Listed below are 8 crystals of space group Fm-3m that contain boron together with their maximum atomic spin moment, formation energy and lattice parameter a. These quantities were computed with PBE, and the calculations were run in VASP.

<table>
<tr><th>crystal</th><th>max. spin moment of an atom (μB)</th><th>formation energy (eV/atom)</th><th>a (Å)</th></tr>
<tr><td>Al3Ni20B6</td><td>0.0</td><td>−0.40</td><td>10.464</td></tr>
<tr><td>Nb2Ni21B6</td><td>0.0</td><td>−0.31</td><td>10.517</td></tr>
<tr><td>Ti2Co21B6</td><td>1.6</td><td>−0.30</td><td>10.447</td></tr>
<tr><td>In2Co21B6</td><td>1.8</td><td>−0.14</td><td>10.576</td></tr>
<tr><td>Zr2Fe8Co13B6</td><td>1.7</td><td>−0.24</td><td>10.639</td></tr>
<tr><td>Sc3Ni20B6</td><td>0.0</td><td>−0.44</td><td>10.624</td></tr>
<tr><td>Fe2Co21B6</td><td>2.8</td><td>−0.17</td><td>10.413</td></tr>
<tr><td>Fe3Ni20B6</td><td>3.1</td><td>−0.23</td><td>10.445</td></tr>
</table>

The highest formation energy in the table belongs to In2Co21B6, with −0.14 eV/atom. The lowest formation energy is that of Sc3Ni20B6, with −0.44 eV/atom. In general, the formation energy tends to be higher where the maximum atomic spin moment is larger. Fe3Ni20B6 and In2Co21B6 do not follow the tendency. The maximum atomic spin moment is 3.1 μB for Fe3Ni20B6 and 1.8 μB for In2Co21B6, so larger for Fe3Ni20B6, while the formation energy of Fe3Ni20B6 (−0.23 eV/atom) is lower than that of In2Co21B6 (−0.14 eV/atom). Among the crystals in the table, 4 contain nickel. Their mean formation energy is −0.35 eV/atom, compared with −0.21 eV/atom for the remainder.